Crystals of two elements: calculated density and volume per atom

For 9 crystals of two elements, the density and volume per atom were calculated with PBEsol+D4 in GPAW. The values are collected in the following table.

| crystal | density (g/cm³) | volume per atom (Å³) |
|---|---|---|
| LiH (rock salt) | 0.85 | 7.7 |
| CuO (P4_2/mmc) | 6.19 | 10.7 |
| BP (zinc blende) | 3.05 | 11.4 |
| ZnO (wurtzite) | 5.82 | 11.6 |
| RuSi (CsCl type) | 8.78 | 12.2 |
| BAs (zinc blende) | 5.33 | 13.4 |
| Ti3Pt (Pm-3n) | 9.20 | 15.3 |
| TiAu (P4/nmm) | 12.48 | 16.3 |
| IrSn2 (fluorite) | 11.46 | 20.8 |

The density ranges from 0.85 g/cm³ for LiH to 12.48 g/cm³ for TiAu. Crystals with a larger volume per atom tend to have a higher density as well.

BAs and CuO run against this tendency. BAs has the larger volume per atom of the two (13.4 Å³ and 10.7 Å³), while its density is lower (5.33 g/cm³ and 6.19 g/cm³). Throughout, density is taken as the mean atomic mass divided by the volume per atom. The conversion from u per Å³ to g/cm³ is a factor of 1.6605.